Table of density and lattice parameter a for crystals of space group Pm-3m that contain nitrogen

This table lists the density and lattice parameter a of 8 crystals of space group Pm-3m that contain nitrogen, as calculated with PBEsol in VASP.

```
crystal  density (g/cm³)  a (Å)
Sr3BiN               5.8  5.180
ZrIn3N4              8.0  4.670
Lu4PN3              10.7  4.926
Sc4CN3               4.2  4.513
YAl3N4               4.6  4.351
YGa3N4               6.6  4.457
Cr3GaN               7.4  3.777
Nb4CN3               8.3  4.396
```

The largest lattice parameter a in the table belongs to Sr3BiN (5.180 Å), the smallest to Cr3GaN (3.777 Å). In these data, lattice parameter a and density do not appear to be related in any clear way. With almost equal lattice parameter a (4.351 Å for YAl3N4, 4.396 Å for Nb4CN3), the two still differ clearly in density: 4.6 g/cm³ and 8.3 g/cm³.